Crystals that contain platinum: densities

The 11 crystals that contain platinum in the table below were treated with LDA in Quantum ESPRESSO, and their calculated densities are listed. It should be borne in mind that the mean atomic mass is determined by the formula and not by the calculations.

| crystal | structure | density (g/cm³) | mean atomic mass (u) |
|---|---|---|---|
| TiNi2PtSi4 | Pm | 7.4 | 59 |
| SrPt2O6 | P-31m | 7.9 | 64 |
| Al7Pt3 | Im-3m | 7.9 | 77 |
| NiPt2IrSi4 | Pm | 11.4 | 94 |
| CoPtSi | P6_3/mmc | 13.1 | 94 |
| Pt2SiGe | Pmc2_1 | 13.4 | 123 |
| CdPtPb | Imma | 13.9 | 172 |
| NiPt2 | fluorite | 16.8 | 150 |
| YPt3 | Cu3Au type | 17.1 | 169 |
| ZnPt3 | Cu3Au type | 19.0 | 163 |
| AuPt | P4/nmm | 20.9 | 196 |

The density and the mean atomic mass broadly increase together across the table. ZnPt3 and CdPtPb depart from this pattern: with 19.0 g/cm³ against 13.9 g/cm³, ZnPt3 has the higher density, yet its mean atomic mass of 163 u is lower than the 172 u found for CdPtPb. Although its atoms are heavier, CdPtPb is the less dense of the two because they take up more room, 20.53 Å³ per atom against 14.20 Å³ for ZnPt3. AuPt shows the highest density (20.9 g/cm³) and TiNi2PtSi4 the lowest (7.4 g/cm³).